**Calculated longitudinal speed of sound and estimated Vickers hardness for crystals of three elements**

Using UPET 0.3.1 with PET-MAD-S 1.6, longitudinal speed of sound and estimated Vickers hardness were calculated for 14 crystals of three elements. The table gives the results. No calculation lies behind the mean atomic mass. It is fixed by the composition in the formula.

| crystal | structure | longitudinal speed of sound (km/s) | estimated Vickers hardness (GPa) | mean atomic mass (u) |
|---|---|---|---|---|
| SiSn3C4 | P-43m | 6.930 | 15.66 | 54.03 |
| Si5Ge2C5 | Pmm2 | 8.558 | 13.75 | 28.81 |
| Al2PN | Cm | 9.136 | 11.14 | 24.74 |
| Al3GaP4 | P-43m | 7.176 | 7.23 | 34.32 |
| Al6AsP5 | P3m1 | 7.332 | 6.99 | 32.64 |
| Si7Ge3Sn2 | Cm | 5.710 | 6.48 | 54.33 |
| Si21Ge2Sn | Cmm2 | 7.054 | 6.33 | 35.57 |
| Al5As4P | I-4m2 | 6.017 | 6.23 | 46.56 |
| Al2InP3 | P3m1 | 6.237 | 5.96 | 43.62 |
| GeSn2C | R3m | 4.408 | 5.41 | 80.52 |
| Si3Ge4Sn3 | R3m | 4.655 | 4.86 | 73.09 |
| SiGe3Sn2 | P3m1 | 4.361 | 4.56 | 80.57 |
| AlGa4Sb5 | Imm2 | 4.056 | 4.18 | 91.47 |
| GaIn6As7 | R3m | 4.054 | 3.87 | 91.65 |

Between GaIn6As7 (4.054 km/s) and Al2PN (9.136 km/s) lies the whole spread of longitudinal speed of sound in this table. Crystals with a higher mean atomic mass mostly have a lower longitudinal speed of sound, though not in every case. Not every pair fits. SiSn3C4 has 54.03 u for the mean atomic mass and Al5As4P has 46.56 u, but the longitudinal speed of sound of SiSn3C4 (6.930 km/s) is higher than that of Al5As4P (6.017 km/s). The 5 crystals that contain phosphorus have a mean longitudinal speed of sound of 7.180 km/s. The others average 5.532 km/s.